### Calculated gap between filled and empty levels and maximum atomic spin moment for point defects in crystals that contain iron

Here are gap between filled and empty levels and maximum atomic spin moment for 6 point defects in crystals that contain iron. All values come from RPBE calculations run in SIESTA. The structures used here were relaxed with PBE first.

```
crystal      crystal structure                                                             defect  gap between filled and empty levels (eV)  max. spin moment of an atom (μB)
LaFe2BiO6                   R3                                         Cd-doped, cell of 30 atoms                                       0.0                               3.8
FeS2                      Pnnm  Cl-doped, +2% biaxial strain in the (001) plane, cell of 24 atoms                                       0.1                               0.3
HfZnFe2O6                   R3                                          N-doped, cell of 40 atoms                                       0.5                               3.9
BaHfFe2O6                   R3                                         Co-doped, cell of 30 atoms                                       0.0                               3.9
BiFeO3                     R3c                                   O interstitial, cell of 31 atoms                                       1.1                               3.7
Cs2CdFeC6N6              Fm-3m                                        N vacancy, cell of 31 atoms                                       0.0                               0.8
```

Gap between filled and empty levels and maximum atomic spin moment look unrelated in this set, at least as far as we can tell from the table.